We calculated the elastic constant C13, linear thermal expansion coefficient at 300 K and bulk modulus of 14 crystals of space group I-4 with PET-OMAD-S, using UPET, and collect the results here.

```
crystal,C13 (GPa),linear thermal expansion at 300 K (×10⁻⁶/K),bulk modulus (GPa)
ZnGa2S4,35.3,7.34,46.49
AlGaHgS4,31.4,9.14,39.82
ZnGaInSe4,26.2,16.82,37.34
ZnAl2Te4,25.0,9.41,32.47
Ga2HgS4,32.0,7.41,38.73
In2CdSe4,23.1,10.34,28.42
AlGaCdS4,32.8,8.34,41.11
In2CdTe4,19.9,12.23,24.74
Ga2CdTe4,24.0,9.68,29.19
Al2CdS4,32.7,7.70,40.61
AlPS4,22.9,15.51,23.92
In2CdS4,23.8,7.87,29.54
AlPO4,12.9,10.01,19.07
ZnIn2Te4,22.9,7.88,30.08
```

The linear thermal expansion coefficient at 300 K is largest for ZnGaInSe4, with 16.82 ×10⁻⁶/K, and smallest for ZnGa2S4, with 7.34 ×10⁻⁶/K. Crystals with a higher bulk modulus mostly have a smaller linear thermal expansion coefficient at 300 K, though the trend is not strict.

Compare ZnGaInSe4 and Ga2CdTe4. The bulk modulus is higher for ZnGaInSe4 (37.34 GPa against 29.19 GPa), but the linear thermal expansion coefficient at 300 K of ZnGaInSe4 is larger (16.82 ×10⁻⁶/K against 9.68 ×10⁻⁶/K), contrary to the trend. A second exception is AlGaHgS4 against In2CdS4: AlGaHgS4 has the higher bulk modulus (39.82 GPa against 29.54 GPa), yet its linear thermal expansion coefficient at 300 K of 9.14 ×10⁻⁶/K is larger than the 7.87 ×10⁻⁶/K of In2CdS4. Along In2CdS4 7.87 ×10⁻⁶/K, In2CdSe4 10.34 ×10⁻⁶/K, In2CdTe4 12.23 ×10⁻⁶/K, where one element moves down its group and the rest stays the same, the linear thermal expansion coefficient at 300 K goes up at every step.